**Calculated substitution energy, distance to the site's neighbours and change in volume per atom of germanium-doped crystals**

Calculations with r2SCAN+SOC, run in the unnamed code, supply the substitution energy, distance to the site's neighbours and change in volume per atom of the 12 germanium-doped crystals in the table.

| crystal | crystal structure | defect | substitution energy (eV) | mean distance to neighbours (Å) | change in volume (%) |
|---|---|---|---|---|---|
| AlPt | P2_13 | Ge-doped, cell of 32 atoms | 1.7 | 2.614 | 0.37 |
| AlInO3 | R3c | Ge-doped, cell of 40 atoms | 5.7 | 1.922 | 1.12 |
| TiAlCu2 | Heusler | Ge-doped, cell of 32 atoms | 0.9 | 2.622 | -0.01 |
| CoSi2 | fluorite | Ge-doped, cell of 24 atoms | 0.8 | 2.336 | 0.93 |
| Pd5SnP | P4/mmm | Ge-doped, cell of 28 atoms | 0.7 | 2.803 | -1.03 |
| In2Pt | antifluorite | Ge-doped, cell of 24 atoms | 0.6 | 2.647 | -1.13 |
| Al4PN3 | P3m1 | Ge-doped, cell of 32 atoms | 1.8 | 2.364 | -0.08 |
| NbN | WC type | Ge-doped, cell of 36 atoms | 5.1 | 2.356 | 0.19 |
| YC2 | I4/mmm | Ge-doped, cell of 24 atoms | 2.3 | 1.805 | 3.41 |
| Cu2HgSiTe4 | I-42m | Ge-doped, cell of 40 atoms | 0.0 | 2.639 | 0.48 |
| CuAg2PSe4 | I-4 | Ge-doped, cell of 40 atoms | -0.5 | 2.382 | 0.57 |
| AlCo | CsCl type | Ge-doped, cell of 32 atoms | 1.2 | 2.425 | 0.13 |

The substitution energy ranges from -0.5 eV for Ge-doped CuAg2PSe4 to 5.7 eV for Ge-doped AlInO3. Crystals with a larger distance to the site's neighbours tend to have a lower substitution energy. One exception involves Ge-doped AlPt and Ge-doped CoSi2. Although Ge-doped AlPt has the larger distance to the site's neighbours, with 2.614 Å against 2.336 Å, its substitution energy of 1.7 eV is higher than that of Ge-doped CoSi2, 0.8 eV. Of the crystals in the table, 3 contain copper. Their mean substitution energy is 0.1 eV, against 2.2 eV for the remainder. All defects here are neutral. Their energies assume that atoms are exchanged with the pure elements.